For 9 crystals of three elements, the band gap, mean nearest-neighbour distance and density were calculated with PBE using Quantum ESPRESSO, and the results are collected in the following table. Unlike the other columns, the mean atomic mass does not come from the calculations. It is fixed by the formula of each crystal.

| crystal | structure | band gap (eV) | mean nearest-neighbour distance (Å) | density (g/cm³) | mean atomic mass (u) |
|---|---|---|---|---|---|
| HfNb5N6 | Cmmm | 0.00 | 2.195 | 9.17 | 60.59 |
| BaMnSb2 | I4/mmm | 0.00 | 3.071 | 5.85 | 108.95 |
| PdPtW6 | P4/mmm | 0.00 | 2.814 | 18.46 | 175.57 |
| Ti4Co5Pt | P4/mmm | 0.00 | 2.502 | 8.65 | 68.12 |
| V2In4O7 | P-3m1 | 0.72 | 1.995 | 4.71 | 51.78 |
| CdSnO3 | R-3 | 0.98 | 2.114 | 6.86 | 55.82 |
| Ga3AsP2 | I-4m2 | 1.05 | 2.407 | 4.40 | 57.67 |
| LiTaO3 | Amm2 | 2.85 | 1.898 | 6.28 | 47.18 |
| MgAl2O4 | R3m | 4.38 | 1.883 | 3.47 | 20.32 |

In these crystals, a higher mean atomic mass generally goes along with a smaller band gap. A counterexample is provided by Ga3AsP2, whose mean atomic mass of 57.67 u is higher than the 51.78 u of V2In4O7, while its band gap of 1.05 eV is larger than that of V2In4O7, which is 0.72 eV. For the 4 crystals that contain oxygen, the band gap averages 2.23 eV. The remaining entries average 0.21 eV.